For 6 crystals of the AlB2 type, we report the lattice parameters c as obtained from calculations with PBE+D3(BJ), run in the unnamed plane-wave code. The column with the mean atomic mass is taken from the formula of each crystal rather than from the calculations.

| crystal | mean atomic mass (u) | c (Å) |
|---|---|---|
| YGa2 | 76.1 | 4.021 |
| YSi2 | 48.4 | 3.890 |
| ZrB2 | 37.6 | 3.510 |
| HfB2 | 66.7 | 3.455 |
| NbB2 | 38.2 | 3.290 |
| TiB2 | 23.2 | 3.181 |

The lattice parameter c is largest for YGa2, with 4.021 Å, and smallest for TiB2, with 3.181 Å. As a rule, though not without exceptions, the crystals whose lattice parameter c is larger are also those whose mean atomic mass is higher.

Set against HfB2, YSi2 breaks the pattern: with 3.890 Å its lattice parameter c is larger than the 3.455 Å of HfB2, but with 48.4 u its mean atomic mass is lower than the 66.7 u of HfB2. The lattice parameter c follows no single direction through the series TiB2 3.181 Å, ZrB2 3.510 Å, HfB2 3.455 Å, in which only one element changes, going down its group.